Computed density and volume per atom for crystals that contain aluminium

For 11 crystals that contain aluminium, we calculate the density and volume per atom with SevenNet-0, running the calculations in SevenNet 0.13.0, and collect the results in the table below. The formula alone fixes the mean atomic mass, so this column is not a computed result.

```
crystal         structure  mean atomic mass (u)  density (g/cm³)  volume per atom (Å³)
ScAl4GaIn2O12          P1                    32            4.612                  11.6
AlAuAsBr              R3m                    95            5.996                  26.2
Ba2Al2HgO6           R-3m                    57            5.427                  17.4
AlGaSe3              C2/m                    67            4.802                  23.1
AlGa2As3             C222                    65            4.569                  23.7
AlBAsN               P3m1                    32            4.171                  12.6
Mn3Al3Ir2           P-6m2                    79            8.428                  15.5
YAlN2                 R3m                    36            4.043                  14.8
Sc3AlN4              R-3m                    27            4.245                  10.7
AlGaAsP        I2_12_12_1                    51            3.794                  22.2
Al4Ni3Pt               Pm                    60            7.731                  12.9
```

No crystal here has a volume per atom above that of AlAuAsBr, 26.2 Å³, and none falls below that of Sc3AlN4, 10.7 Å³. Where the volume per atom is larger, the mean atomic mass tends to be higher too. Compare AlGa2As3 with Mn3Al3Ir2. The volume per atom is larger for AlGa2As3, 23.7 Å³ against 15.5 Å³, and still the mean atomic mass of AlGa2As3 is lower: 65 u against 79 u. AlGaAsP likewise defies the tendency when set against Al4Ni3Pt. Its volume per atom reaches 22.2 Å³, while Al4Ni3Pt stops at 12.9 Å³. Yet the mean atomic mass of AlGaAsP, 51 u, is lower than that of Al4Ni3Pt, 60 u. The mean volume per atom reaches 12.7 Å³ in the 3 crystals that contain nitrogen and 19.1 Å³ in the remaining crystals.